Below you'll find band gaps for 12 crystals of space group R-3c. These are calculated values. I used VASP with G0W0@PBE. Before these runs, the structures were relaxed with a different method, PBEsol. The mean atomic mass isn't a calculated result. It follows from the formula.

```
crystal  band gap (eV)  mean atomic mass (u)
MgCO3            8.392                  16.9
AlBO3            8.542                  17.2
Al2O3            8.836                  20.4
ScBO3            7.048                  20.8
AlF3            12.536                  21.0
ZnCO3            6.182                  25.1
LiAsO3           4.476                  26.0
CdCO3            4.896                  34.5
InBO3            4.889                  34.7
LaAlO3           5.834                  42.8
InF3             7.434                  43.0
TeO3             2.791                  43.9
```

For band gap, AlF3 is at the top with 12.536 eV. TeO3 is at the bottom with 2.791 eV. There is a rough inverse trend. A larger band gap mostly comes with a lower mean atomic mass. It doesn't hold for every pair. InF3 has a band gap of 7.434 eV and LiAsO3 one of 4.476 eV. Still, the mean atomic mass of InF3 (43.0 u) is higher than that of LiAsO3 (26.0 u).